Values of substitution energy, maximum gap near the Fermi level and distance to the site's neighbours were computed with PBE in VASP for 7 point defects in crystals that contain germanium. They are listed below.

| crystal | crystal structure | defect | substitution energy (eV) | max. gap near the Fermi level (eV) | mean distance to neighbours (Å) |
|---|---|---|---|---|---|
| Si2GeN4 | Pm | In-doped, cell of 28 atoms | 5.33 | 3.2 | 2.04 |
| CdCu2GeS4 | Pmn2_1 | Te-doped, cell of 32 atoms | 0.86 | 0.2 | 2.62 |
| Si3Ge | R3m | As-doped, cell of 28 atoms | 0.45 | 0.5 | 2.44 |
| Na2ZnGeO4 | C2/m | Ga-doped, cell of 32 atoms | 0.29 | 1.6 | 2.06 |
| Si7Ge | R3m | P-doped, cell of 32 atoms | 0.27 | 0.3 | 2.37 |
| Si9Ge | Cm | P-doped, cell of 30 atoms | 0.26 | 0.7 | 2.35 |
| Be2SiGeAs4 | I-4 | Al-doped, cell of 40 atoms | -0.07 | 0.6 | 2.46 |

The distance to the site's neighbours ranges from 2.04 Å for In-doped Si2GeN4 to 2.62 Å for Te-doped CdCu2GeS4. There is a tendency for the distance to the site's neighbours to be smaller in crystals whose maximum gap near the Fermi level is larger. The trend is broken by Al-doped Be2SiGeAs4 and P-doped Si7Ge. With 0.6 eV, Al-doped Be2SiGeAs4 has a larger maximum gap near the Fermi level than P-doped Si7Ge with 0.3 eV, but the distance to the site's neighbours of Al-doped Be2SiGeAs4 (2.46 Å) is larger than that of P-doped Si7Ge (2.37 Å). All defects are taken as neutral. Their energies refer to atoms exchanged with the pure elements.